For 16 crystals of space group P6_3/mmc that contain oxygen, we compute the refractive index, minimum optical phonon frequency and static permittivity with r2SCAN, using the unnamed code, and collect the results in the table below.

| crystal | long-wavelength refractive index | min. optical phonon at Γ (cm⁻¹) | static relative permittivity |
|---|---|---|---|
| LiNbO2 | 2.9 | 71.3 | 15 |
| Al11InO17 | 1.8 | 39.6 | 14 |
| LaAgO2 | 2.1 | 24.4 | 11 |
| SrO | 1.8 | 125.9 | 9 |
| LiLaO2 | 1.8 | 21.3 | 14 |
| YAlO3 | 1.9 | 115.9 | 15 |
| YAuO2 | 2.3 | 26.3 | 11 |
| LaCuO2 | 2.1 | 30.4 | 12 |
| Ba3BPO3 | 2.2 | 46.4 | 15 |
| ScAuO2 | 2.6 | 45.7 | 14 |
| LiTaO2 | 2.7 | 54.5 | 14 |
| KTaO2 | 2.7 | 54.3 | 11 |
| AlAgO2 | 2.3 | 47.6 | 10 |
| Zn2AlInO5 | 1.9 | 31.3 | 9 |
| GaInO3 | 2.0 | 86.8 | 12 |
| NaTaO2 | 2.6 | 60.2 | 10 |

Sorting the crystals by minimum optical phonon frequency does not bring the refractive index into any clear order. The 3 crystals that contain lanthanum have a mean minimum optical phonon frequency of 25.4 cm⁻¹, while the others average 62.0 cm⁻¹. The series LiTaO2 54.5 cm⁻¹, NaTaO2 60.2 cm⁻¹, KTaO2 54.3 cm⁻¹ replaces one element by the next one down its group, yet the minimum optical phonon frequency does not change in one direction throughout.